The Young's modulus, mean nearest-neighbour distance and Debye temperature of crystals of space group Pmm2 that contain nickel

Below you will find 10 crystals of space group Pmm2 that contain nickel, each with its Young's modulus, mean nearest-neighbour distance and Debye temperature. These numbers were calculated, not measured: the method is MEAM, and the program is LAMMPS.

| crystal | Young's modulus (GPa) | mean nearest-neighbour distance (Å) | elastic Debye temperature (K) |
|---|---|---|---|
| Co7Ni | 232 | 2.495 | 472.56 |
| MnFe2CoNi8 | 223 | 2.504 | 469.93 |
| FeCoNi6 | 220 | 2.480 | 464.21 |
| MnCoNi6 | 217 | 2.483 | 460.75 |
| MnFeCoNi5 | 212 | 2.506 | 457.81 |
| FeCo2Ni | 214 | 2.468 | 457.05 |
| MnFeCo2Ni4 | 208 | 2.499 | 456.73 |
| Mn2FeCo3Ni6 | 206 | 2.510 | 449.43 |
| MnFeNi6 | 196 | 2.481 | 439.81 |
| MnCo2Ni | 195 | 2.479 | 436.77 |

The highest Young's modulus belongs to Co7Ni (232 GPa), and the lowest to MnCo2Ni (195 GPa). Crystals with a higher Debye temperature mostly have a higher Young's modulus as well. MnFeCoNi5 and FeCo2Ni go against this. With 457.81 K, MnFeCoNi5 has the higher Debye temperature (for FeCo2Ni it is 457.05 K), but the Young's modulus of MnFeCoNi5, 212 GPa, is lower than that of FeCo2Ni, 214 GPa. The crystals that contain manganese, 7 in all, have a mean Young's modulus of 208 GPa, while the other crystals have a mean of 222 GPa.